# Computed values for crystals that contain magnesium: minimum direct gap, mean nearest-neighbour distance and density

For 6 crystals that contain magnesium, the minimum direct gap, mean nearest-neighbour distance and density were calculated with PBE+SOC, using VASP 6.6.1, and are collected in the table below. The mean atomic mass in the table is fixed by the formula of each crystal, so no calculation is needed for it.

```
crystal  structure  minimum direct gap (eV)  mean atomic mass (u)  mean nearest-neighbour distance (Å)  density (g/cm³)
MgTe      wurtzite                    2.100                 75.95                               2.8180             3.66
MgSe     rock salt                    2.266                 51.64                               2.7525             4.11
MgCdTeS       P3m1                    0.395                 74.09                               2.5775             4.12
MgO      rock salt                    4.482                 20.15                               2.1232             3.50
MgTe     rock salt                    1.812                 75.95                               2.9879             4.73
MgS      rock salt                    3.590                 28.18                               2.6116             2.63
```

There is a general trend in the table. When the mean nearest-neighbour distance is larger, the mean atomic mass is in most cases higher as well. Not every pair follows the tendency. MgSe has the larger mean nearest-neighbour distance (2.7525 Å, compared with 2.5775 Å for MgCdTeS), yet its mean atomic mass is lower (51.64 u, compared with 74.09 u). Along the series MgO 2.1232 Å, MgS 2.6116 Å, MgSe 2.7525 Å, MgTe (rock salt) 2.9879 Å, where one element moves down its group, the mean nearest-neighbour distance rises at each step. The mean nearest-neighbour distance of MgCdTeS (2.5775 Å) is close to that of MgS (2.6116 Å). Their mean atomic mass, however, differs clearly, at 74.09 u against 28.18 u.